PET-OMat-S calculations in UPET gave the defect formation energy and maximum shift of a host atom listed here for 15 hydrogen interstitials in crystals that contain nitrogen.

| crystal | crystal structure | defect | defect formation energy (eV) | max. shift of a host atom (Å) |
|---|---|---|---|---|
| TaNbN | P3m1 | H interstitial, cell of 28 atoms | 0.1 | 0.038 |
| ZrHfCN | P3m1 | H interstitial, cell of 37 atoms | 0.5 | 0.044 |
| VMoN2 | P-3m1 | H interstitial, cell of 37 atoms | 2.0 | 0.062 |
| NbCrN | P4/nmm | H interstitial, cell of 25 atoms | 0.3 | 0.086 |
| Hf3C2N | Immm | H interstitial, cell of 31 atoms | 1.3 | 0.089 |
| HfTiN2 | P2/m | H interstitial, cell of 25 atoms | 1.8 | 0.139 |
| ZrN | rock salt | H interstitial, cell of 55 atoms | 1.3 | 0.143 |
| HfSi4GeN8 | I-4 | H interstitial, cell of 29 atoms | 0.6 | 0.171 |
| ScInN2 | R-3m | H interstitial, −2% biaxial strain in the (0001) plane, cell of 29 atoms | 1.6 | 0.200 |
| InAlN2 | Pmn2_1 | H interstitial, cell of 33 atoms | 1.0 | 0.217 |
| GaAl3N4 | Pmc2_1 | H interstitial, cell of 33 atoms | 2.2 | 0.221 |
| ScAlInN3 | P3m1 | H interstitial, cell of 25 atoms | 1.6 | 0.254 |
| Sc6AlInN8 | P2/m | H interstitial, cell of 33 atoms | 1.0 | 0.364 |
| Mg3PN | Pnma | H interstitial, cell of 41 atoms | 1.2 | 0.615 |
| In2AsN | R3m | H interstitial, −2% biaxial strain in the (0001) plane, cell of 29 atoms | -0.2 | 0.780 |

The maximum shift of a host atom is largest for the H interstitial in In2AsN, at 0.780 Å, and smallest for the H interstitial in TaNbN, at 0.038 Å. Sorting by maximum shift of a host atom gives no clear order in defect formation energy. Defects are neutral, and the pure elements serve as the source and sink of atoms.